Computed formation energy and elastic constant C13, crystals of space group P-6m2

Calculations with PBEsol in GPAW gave the formation energy and elastic constant C13 of the 10 crystals of space group P-6m2 in this table.

| crystal | formation energy (eV/atom) | C13 (GPa) |
|---|---|---|
| CsSn2AsBr2 | −0.77 | 25.3 |
| Mg2BrCl3 | −1.65 | 12.2 |
| LaAlGa | −0.58 | 42.3 |
| LuZrHf2 | 0.03 | 53.8 |
| Cs2Mg2I3Br3 | −1.65 | 4.2 |
| CsBa2AsBr2 | −1.66 | 12.8 |
| NiRu2Mo | 0.12 | 189.7 |
| Pb3Te2Se | −0.36 | 36.6 |
| Cr3Ge2 | 0.03 | 108.5 |
| Ba2AuPtAs2 | −0.94 | 32.9 |

The elastic constant C13 ranges from 4.2 GPa for Cs2Mg2I3Br3 to 189.7 GPa for NiRu2Mo. Crystals with a higher elastic constant C13 mostly have a higher formation energy. The tendency does not hold for CsBa2AsBr2 against Cs2Mg2I3Br3. With an elastic constant C13 of 12.8 GPa against 4.2 GPa, CsBa2AsBr2 still has a formation energy of −1.66 eV/atom, which is lower than the −1.65 eV/atom of Cs2Mg2I3Br3. The mean elastic constant C13 is 13.6 GPa among the 4 crystals that contain bromine and 77.3 GPa among the rest.